The density, formation energy and volume per atom shown below were not measured but calculated, with SevenNet-l3i5 in SevenNet, for 11 crystals of four elements. The mean atomic mass is listed only for comparison, since it can be found from the formula without any calculation.

| crystal | density (g/cm³) | mean atomic mass (u) | formation energy (eV/atom) | volume per atom (Å³) |
|---|---|---|---|---|
| Mg3CdCu2Te6 (Pm) | 4.662 | 89.8 | -0.4821 | 31.996 |
| GdFeCoGe2 (I-4m2) | 8.545 | 83.5 | -0.5807 | 16.219 |
| BaSr3Sn2O8 (Cm) | 5.726 | 54.7 | -2.3653 | 15.859 |
| TaNb2VP4 (Cm) | 7.250 | 67.7 | -0.9221 | 15.506 |
| Rb2LiOs2O6 (R-3) | 6.504 | 59.5 | -1.2096 | 15.187 |
| SrPt2PbO6 (P-6m2) | 8.587 | 78.1 | -0.9805 | 15.103 |
| Ba2SrTi3O9 (P4/mmm) | 5.600 | 43.3 | -3.1014 | 12.847 |
| NaLuPd6O8 (Pm-3) | 8.147 | 60.3 | -1.0918 | 12.287 |
| Sc2CuGeN4 (P-6m2) | 4.769 | 35.3 | -0.5594 | 12.278 |
| YSc4Al3N8 (Pm) | 4.390 | 28.9 | -1.5081 | 10.915 |
| YScAl2O6 (P4/mmm) | 4.724 | 28.4 | -3.0166 | 9.976 |

Reading down the column, we find that the formation energy is highest for Mg3CdCu2Te6, at -0.4821 eV/atom, and lowest for Ba2SrTi3O9, at -3.1014 eV/atom. There is a clear trend between the mean atomic mass and the formation energy. On the whole, the crystals with a higher mean atomic mass also show a higher formation energy. We should not expect the rule to hold for every pair. For NaLuPd6O8 and Sc2CuGeN4, the mean atomic mass values are 60.3 u and 35.3 u, so NaLuPd6O8 has the higher one, but the formation energy values are -1.0918 eV/atom and -0.5594 eV/atom, and the formation energy of NaLuPd6O8 is lower. If we separate the crystals that contain oxygen from the others, we find a mean formation energy of -1.9609 eV/atom for these 6 and -0.8105 eV/atom for the remaining ones. Two crystals can be alike in one property and quite different in another. YSc4Al3N8 and YScAl2O6 have nearly the same mean atomic mass, 28.9 u and 28.4 u, but their formation energy differs clearly, at -1.5081 eV/atom and -3.0166 eV/atom.